The table holds 9 films with (010) faces that contain tellurium. It lists their electron affinity and ionisation energy. The unnamed code was used to compute these with r2SCAN. A separate relaxation with PBEsol gave the crystal structures.

| crystal | crystal structure | film | electron affinity (eV) | ionisation energy (eV) |
|---|---|---|---|---|
| ZnBe2CdTe3Se(010) | Cm | 6.2 Å | 3.80 | 5.7 |
| In4Te3O3(010) | Cm | 6.3 Å | 4.71 | 5.7 |
| ZnCd3HgTe5(010) | Cm | 9.1 Å | 3.70 | 5.4 |
| Zn5TeSe2S2(010) | Imm2 | 4.0 Å | 3.05 | 5.4 |
| Ag2Te(010) | P2_1/c | 8.8 Å | 4.75 | 4.9 |
| GeSn4Te2S3(010) | R3m | 6.2 Å | 4.13 | 4.6 |
| Ge2BiSbTe5(010) | Cm | 6.1 Å | 3.76 | 4.5 |
| Ge4Sn2Te3Se3(010) | Cm | 18.8 Å | 4.06 | 4.5 |
| GeSnSb2Te5(010) | Cm | 6.1 Å | 3.77 | 4.4 |

Split the table by whether the crystals contain germanium. The 4 that do have a mean ionisation energy of 4.5 eV. The rest have 5.4 eV. The electron affinity does not follow the ionisation energy in any clear way here.